For each of 9 point defects in crystals that contain molybdenum, the table shows the change in volume per atom and distance to the site's neighbours. These figures were computed with rev-vdW-DF2, using VASP 6.6.1.

| crystal | crystal structure | defect | change in volume (%) | mean distance to neighbours (Å) |
|---|---|---|---|---|
| MoTe2 | P6_3/mmc | Y-doped, cell of 24 atoms | 2.5 | 2.93 |
| MoO3 | P2_1/m | 4.17% N | 0.5 | 1.80 |
| WMoTe4 | P-3m1 | Fe-doped, cell of 36 atoms | -0.3 | 2.62 |
| TaMoTeSe3 | P3m1 | Sb-doped, cell of 24 atoms | -1.3 | 2.95 |
| Mo2SeS3 | Imm2 | Fe-doped, cell of 24 atoms | -0.9 | 2.41 |
| WMoTe3Se | Pm | 16.7% Bi | 0.0 | 2.90 |
| ReW2MoSe8 | Pmm2 | P-doped, cell of 24 atoms | -2.2 | 2.44 |
| NbMoTe2Se2 | P-6m2 | Bi-doped, cell of 24 atoms | -0.2 | 2.92 |
| MoTeSe | P-6m2 | 12.5% P, −2.4% biaxial strain in the (0001) plane | -1.8 | 2.42 |

The change in volume per atom does not follow the distance to the site's neighbours in any consistent way here. With 2.93 Å and 2.92 Å, Y-doped MoTe2 and Bi-doped NbMoTe2Se2 have almost equal distances to the site's neighbours. Their changes in volume per atom, 2.5 % and -0.2 %, are clearly apart.

Sb-doped TaMoTeSe3 has the largest distance to the site's neighbours in the table, 2.95 Å. The smallest distance to the site's neighbours belongs to MoO3 with 4.17% N, at 1.80 Å. Of the crystals listed, 6 contain tellurium. Their mean distance to the site's neighbours is 2.79 Å, while the remaining crystals average 2.22 Å.